## Table of band gap on the k-point mesh and net spin moment per atom for crystals that contain iron

For 8 crystals that contain iron, the table gives the band gap on the k-point mesh and net spin moment per atom as calculated with PBE+U. The calculations were run in VASP 6.6.1. Zero stands for any gap under 0.1 eV.

| crystal | structure | gap on the k-point mesh (eV) | net moment per atom (μB) |
|---|---|---|---|
| Rb3FePdO4 | Cmcm | 0.7 | 0.00 |
| Ba3Fe2O5F2 | I4/mmm | 2.5 | 0.00 |
| Rb5FeO4 | Pmn2_1 | 1.6 | 0.00 |
| NaFe3Ir4O12 | Immm | 0.0 | 0.15 |
| NaMnFeO4 | Imma | 1.0 | 0.29 |
| Ta2FeO6 | P4_2/mnm | 2.5 | 0.44 |
| FeCuPO4 | Pnma | 1.8 | 0.57 |
| LiV4Fe3O12 | R-3 | 0.7 | 0.75 |

The values in the table do not show any clear tendency linking the net spin moment per atom with the band gap on the k-point mesh.